Calculated shear modulus, density and formation energy of crystals that contain aluminium

For 9 crystals that contain aluminium, the table gives shear modulus, density and formation energy. The values come from MACE-MPA-0 calculations that I run in MACE. I include the mean atomic mass for comparison, but it comes straight from the formula, not from the calculations.

```
crystal	shear modulus (GPa)	mean atomic mass (u)	density (g/cm³)	formation energy (eV/atom)
LuAl2BiO6 (Fm-3m)	123	53.4	8.470	-2.71
TiAl2BiO6 (R3)	67	40.7	6.304	-2.54
AlGaAg2Te4 (I-4)	15	102.9	5.383	-0.36
Al4Te2SeS (Pm)	15	59.3	3.379	-0.50
Al2Ga2In4Sb3As5 (Amm2)	23	87.0	5.024	-0.23
Al2CoRu (I4mm)	118	53.5	7.011	-0.64
AlGaO3 (cubic perovskite)	72	28.9	4.699	-1.78
Al5NiCu2Ag2 (Cm)	45	53.6	5.864	-0.20
ScZrAl6 (Fm-3m)	62	37.3	3.586	-0.46
```

On the whole, the formation energy falls as the shear modulus rises: where the shear modulus is higher, the formation energy tends to be lower. Compare Al5NiCu2Ag2 with Al4Te2SeS. The shear modulus is 45 GPa for Al5NiCu2Ag2 and 15 GPa for Al4Te2SeS. The formation energy is -0.20 eV/atom and -0.50 eV/atom. So Al5NiCu2Ag2 has the higher shear modulus and yet the higher formation energy.